**Band gap, density and formation energy of crystals that contain selenium**

For 9 crystals that contain selenium, we calculate the band gap, density and formation energy with r2SCAN+D3(BJ), running the calculations in GPAW, and collect the results in the table below. We take the mean atomic mass straight from each formula rather than from the calculations.

| crystal | structure | band gap (eV) | density (g/cm³) | formation energy (eV/atom) | mean atomic mass (u) |
|---|---|---|---|---|---|
| GeSn3Se8 | P-3m1 | 0.546 | 5.795 | -0.37 | 88.4 |
| Ga4TeSe2S | P3m1 | 0.876 | 4.920 | -0.62 | 74.6 |
| GeTeSe | P3m1 | 0.000 | 6.093 | -0.02 | 93.1 |
| Bi5SbTe5Se4 | P3m1 | 0.550 | 7.403 | -0.30 | 141.4 |
| Nb3MoSeS7 | P3m1 | 0.000 | 4.847 | -1.19 | 56.5 |
| Ga3InSe3S | P3m1 | 1.119 | 4.943 | -0.69 | 74.1 |
| Ga2In2Se3S | P3m1 | 1.077 | 5.074 | -0.67 | 79.8 |
| Nb2W2Se7S | Pm | 0.000 | 7.537 | -0.83 | 94.9 |
| NbWSe2S2 | Pm | 0.000 | 6.920 | -0.97 | 83.1 |

- Crystals with a higher density mostly have a higher mean atomic mass as well.
- Compare Ga3InSe3S with Ga4TeSe2S. The density is higher for Ga3InSe3S, 4.943 g/cm³ against 4.920 g/cm³, and still the mean atomic mass of Ga3InSe3S is lower: 74.1 u against 74.6 u.
- Density follows from two numbers: the mean atomic mass divided by the volume per atom. With mass in u and volume in Å³, multiplying the ratio by 1.6605 gives the density in g/cm³.